**Computed effective electron mass and volume per atom of selected crystals that contain aluminium**

8 crystals that contain aluminium are listed below with their effective electron mass and volume per atom. All values were calculated with PBEsol in VASP 6.6.1. Whether each crystal can actually be made is not settled by these calculations. Some are known only on paper.

| crystal | structure | electron mass (mₑ) | volume per atom (Å³) |
|---|---|---|---|
| AlGaIn3P5 | Imm2 | 0.103 | 23.216 |
| Y2Al5InN8 | R-3m | 0.425 | 10.315 |
| YAl2InO6 | R3 | 0.371 | 10.906 |
| Al5GaN6 | P31m | 0.289 | 10.612 |
| Mg2Al3InO8 | Cm | 0.326 | 10.459 |
| Al7BN8 | Cm | 0.405 | 9.835 |
| Al2GaN3 | Cmc2_1 | 0.275 | 10.760 |
| AlGaIn2O6 | Pm | 0.198 | 11.449 |

Of all entries, AlGaIn3P5 shows the largest volume per atom (23.216 Å³) and Al7BN8 the smallest volume per atom (9.835 Å³). A larger effective electron mass mostly goes with a smaller volume per atom in this table. YAl2InO6 runs against this: its effective electron mass is larger than that of Al5GaN6 (0.371 mₑ against 0.289 mₑ), yet its volume per atom is larger (10.906 Å³ against 10.612 Å³).